**Crystals that contain sulfur: computed volume per atom and phonon-limited electron mobility at 300 K**

Using VASP 6.6.1 with r2SCAN, the volume per atom and phonon-limited electron mobility at 300 K were calculated for 12 crystals that contain sulfur, and the table below gives the values. For the mobility, the bands were fitted to HSE06 in VASP, and the electron–phonon couplings come from a GGA in Quantum ESPRESSO.

\begin{tabular}{lrrr}
\hline
crystal & structure & volume per atom (Å³) & electron mobility at 300 K (cm²/(V s)) \\
\hline
AlAuS2 & R-3m & 19.330 & 486.6 \\
AlAgS2 & P-4m2 & 21.125 & 347.9 \\
MgZnS2 & R3m & 21.039 & 313.9 \\
Ga2SeS2 & Imm2 & 22.875 & 301.2 \\
In2Se2S & Cm & 28.901 & 291.8 \\
MgCdS2 & P-4m2 & 23.952 & 248.2 \\
In2SeS2 & Imm2 & 27.758 & 209.9 \\
ZnBeS2 & I-42d & 16.827 & 187.3 \\
Mg2SeS & R-3m & 18.926 & 139.4 \\
Al2SeS2 & Imm2 & 22.830 & 120.0 \\
Ca2TeS & R-3m & 27.630 & 74.7 \\
NaScS2 & R-3m & 20.058 & 36.6 \\
\hline
\end{tabular}

Here, phonon-limited electron mobility at 300 K and volume per atom vary without any clear connection between them. No single direction holds for the phonon-limited electron mobility at 300 K along Al2SeS2 120.0 cm²/(V s), Ga2SeS2 301.2 cm²/(V s), In2SeS2 209.9 cm²/(V s), although only one element changes down its group. A mean phonon-limited electron mobility at 300 K of 318.2 cm²/(V s) is found for the 3 crystals that contain aluminium, compared with 200.3 cm²/(V s) for the others.